## Table of net spin moment per atom, volume per atom and density for crystals that contain cobalt

This table holds calculated net spin moment per atom, volume per atom and density for 11 crystals that contain cobalt. The calculations used PBEsol and were run in VASP 6.6.1.

| crystal | structure | net moment per atom (μB) | volume per atom (Å³) | density (g/cm³) |
|---|---|---|---|---|
| Co6Ir | Cmcm | 1.48 | 11.73 | 11.0 |
| FeCo2Ni3Pd2 | Pm | 1.10 | 11.70 | 10.0 |
| MnCoNi3Pd3 | P-4m2 | 1.06 | 12.40 | 10.2 |
| CoCu3Pt3 | Imm2 | 0.30 | 13.05 | 15.2 |
| CoSi | P4/mmm | 0.22 | 10.42 | 6.9 |
| Co2Rh3Ru7 | P-62m | 0.08 | 12.86 | 12.2 |
| Fe2CoPt | P4/mmm | 0.00 | 11.88 | 12.8 |
| Co2Ge | Pnma | 0.26 | 11.08 | 9.5 |
| Co2ReGe | Heusler | 0.69 | 12.19 | 12.8 |
| AlIn2Fe3Co6 | Immm | 1.26 | 12.20 | 8.8 |
| Mn2FeCo5 | C2/m | 2.01 | 10.92 | 8.7 |

Where the density is higher, the volume per atom is mostly larger too. Against this trend, Co6Ir has a volume per atom of 11.73 Å³, which is smaller than the 12.20 Å³ of AlIn2Fe3Co6, although its density of 11.0 g/cm³ is higher than the 8.8 g/cm³ of AlIn2Fe3Co6. To get the density in g/cm³, divide the mean atomic mass (in u) by the volume per atom (in Å³) and multiply by 1.6605.

Whether each of these crystals can actually be made is not something these calculations show, and some exist only on paper.